Computed volume per atom and elastic constant C44 of crystals of space group R3m that contain carbon

Collected below are the volume per atom and elastic constant C44 of 11 crystals of space group R3m that contain carbon, obtained from SevenNet-0 calculations carried out with SevenNet 0.13.0.

| crystal | volume per atom (Å³) | C44 (GPa) |
|---|---|---|
| TiNb3CN3 | 10.9 | 116 |
| TaSi7C8 | 10.9 | 87 |
| HfVMoC2 | 12.3 | 68 |
| TiMoC | 12.7 | 73 |
| TiTaSiC | 13.4 | 83 |
| TaNbC | 14.2 | 51 |
| HfTiC | 15.2 | 21 |
| Si4Ge2SnC3 | 15.4 | 38 |
| ZrTaC | 15.4 | 32 |
| HfSnCO | 17.7 | 9 |
| Al2TeC | 19.3 | 11 |

A higher elastic constant C44 generally goes along with a smaller volume per atom in this table. A comparison of TiTaSiC with HfVMoC2 runs the other way. With 83 GPa against 68 GPa, the elastic constant C44 of TiTaSiC is higher, while its volume per atom, 13.4 Å³ against 12.3 Å³, is larger.